The table below lists the transverse speed of sound and shear modulus of 18 crystals that contain aluminium, all calculated with PBE in the unnamed code.

```
crystal            structure  transverse speed of sound (km/s)  shear modulus (GPa)
YSc4AlN6                  Cm                               5.3                125.3
GaAlN2                  P3m1                               4.9                111.3
Al4Co3Ru               Im-3m                               4.3                123.1
AlSbO3      cubic perovskite                               4.3                112.3
AlGaPN                  Pmm2                               4.1                 65.2
Al2Ru                   Fddd                               4.1                103.4
Y2ScAlO6                  R3                               3.9                 71.0
LaAl2GaO6                 R3                               3.8                 79.9
Al4CoRu3               Im-3m                               3.8                105.6
AlGaIn2O6              P-6m2                               3.6                 79.7
Ba2TaAlO6              Fm-3m                               3.5                 93.3
AlIn2N3                   Cm                               3.4                 69.0
Al2In2AsP3              Cmm2                               3.1                 36.4
AlIn2P3                 P3m1                               3.0                 35.4
AlGa2SbAs2                Pm                               2.7                 35.1
K2NaAlAsP               Ima2                               2.5                 15.2
AlIn3Sb4                  Cm                               2.0                 21.0
AlIn                    R-3m                               1.0                  5.2
```

- Looking at shear modulus alone, YSc4AlN6 leads with 125.3 GPa, and AlIn trails with 5.2 GPa.
- By and large, the higher the transverse speed of sound, the higher the shear modulus.
- AlGaPN and Ba2TaAlO6 go against this tendency. AlGaPN has the higher transverse speed of sound (4.1 km/s against 3.5 km/s), yet its shear modulus is lower than that of Ba2TaAlO6: 65.2 GPa compared with 93.3 GPa.
- The 3 crystals that contain arsenic have a mean shear modulus of 28.9 GPa, the others one of 80.0 GPa.